# Table of effective electron mass and minimum direct gap for crystals of three elements

Here are the effective electron mass and minimum direct gap of 10 crystals of three elements, as obtained from PBEsol calculations with VASP. The crystal structures were relaxed with PBE beforehand, and these calculations use those geometries. The calculations do not produce the mean atomic mass. It is taken from the formula.

| crystal | structure | mean atomic mass (u) | electron mass (mₑ) | minimum direct gap (eV) |
|---|---|---|---|---|
| KCO2 | Pbam | 21 | 1.42 | 2.71 |
| NbVO5 | Pmn2_1 | 32 | 1.83 | 2.06 |
| Zn3Te2S | I-4m2 | 81 | 0.09 | 0.89 |
| MnGa2O4 | spinel | 37 | 0.25 | 0.83 |
| SnSiO4 | F-43m | 35 | 0.47 | 2.80 |
| Ga3In2P5 | C2 | 59 | 0.07 | 0.95 |
| BaSr3F8 | Pm-3m | 46 | 0.51 | 6.54 |
| CdSnO3 | R32 | 56 | 0.14 | 0.50 |
| In2Si2O7 | C2/m | 36 | 0.34 | 2.62 |
| ZnSnO3 | R32 | 46 | 0.17 | 1.09 |

Of all entries, BaSr3F8 has the largest minimum direct gap (6.54 eV), while the minimum direct gap of CdSnO3 is smallest (0.50 eV). There is a tendency for the minimum direct gap to be larger where the effective electron mass is larger. Compare NbVO5 with SnSiO4: at 1.83 mₑ against 0.47 mₑ, the effective electron mass of NbVO5 is larger, while its minimum direct gap of 2.06 eV is smaller than the 2.80 eV of SnSiO4. A further exception is MnGa2O4 compared with Ga3In2P5. Its effective electron mass is larger (0.25 mₑ vs. 0.07 mₑ), while its minimum direct gap is smaller (0.83 eV vs. 0.95 eV).